Films that contain magnesium with their calculated electron affinity, band gap and ionisation energy

The table lists the electron affinity, band gap and ionisation energy of 11 films that contain magnesium. All values were calculated with HSEsol in VASP 6.6.1. Before these calculations, the structures had been relaxed with PBEsol.

| crystal | crystal structure | film | electron affinity (eV) | band gap (eV) | ionisation energy (eV) |
|---|---|---|---|---|---|
| Li2MgPb(0001) | P6_3/mmc | 4.3 Å | 2.328 | 0.7 | 3.059 |
| MgZnNF(11-20) | P-6m2 | 7.0 Å | 2.895 | 2.5 | 5.397 |
| MgSiAs2(110) | I-42d | 10.5 Å | 4.155 | 1.5 | 5.697 |
| MgFeF4(100) | Cmmm | 10.0 Å | 3.755 | 2.2 | 6.003 |
| MgZnTe2(11-20) | R3m | 8.8 Å | 3.197 | 2.9 | 6.112 |
| MgHgTeSe(11-20) | P3m1 | 6.7 Å | 3.954 | 2.3 | 6.257 |
| Mg2Si2SO5(100) | – | 12 Å, S at the surface | 2.983 | 3.7 | 6.665 |
| MgZn3O4(11-20) | R3m | 4.8 Å | 3.491 | 3.4 | 6.880 |
| MgZn2S3(11-20) | R3m | 5.8 Å | 2.918 | 4.0 | 6.934 |
| MgGeO3(0001) | R-3 | 18.3 Å | 1.618 | 5.5 | 7.150 |
| Mg2Pt3O8(0001) | R-3m | 14.5 Å | 5.191 | 3.0 | 8.180 |

The ionisation energy is highest for Mg2Pt3O8(0001), at 8.180 eV, and lowest for Li2MgPb(0001), at 3.059 eV. As a rule here, the band gap is larger in crystals whose ionisation energy is higher. MgFeF4(100) and MgZnNF(11-20) go against this. Although MgFeF4(100) has the higher ionisation energy of the two (6.003 eV and 5.397 eV), its band gap of 2.2 eV is smaller than the 2.5 eV of MgZnNF(11-20). Splitting the table helps here. The 4 crystals that contain oxygen have a mean ionisation energy of 7.219 eV, the others one of 5.637 eV.